Crystals that contain chlorine and their calculated density and refractive index

Each of the 9 crystals that contain chlorine in the table was calculated with r2SCAN+D3(BJ)-ATM in the unnamed plane-wave code, and the rows give the resulting density and refractive index.

```
crystal           density (g/cm³)  long-wavelength refractive index
LaBr2Cl (Pm)                4.699                               2.0
LaCl3 (P6_3/m)              3.839                               1.9
SbI3Cl8 (P-1)               3.398                               2.0
SrCl2 (fluorite)            3.120                               1.7
K2BrClO6 (R3m)              2.962                               1.6
KClO3 (R3m)                 2.582                               1.6
AlCl3 (C2/m)                2.475                               1.7
Li4ClF3 (Pm-3m)             2.405                               1.5
Li4Cl3F (Pm-3m)             2.180                               1.6
```

Of all crystals in the table, LaBr2Cl has the highest density, at 4.699 g/cm³, and Li4Cl3F the lowest, at 2.180 g/cm³. In most pairs of crystals, the one with the higher density also has the higher refractive index. K2BrClO6 and AlCl3 go against this tendency: K2BrClO6 has the higher density (2.962 g/cm³ against 2.475 g/cm³), yet its refractive index is lower, 1.6 against 1.7.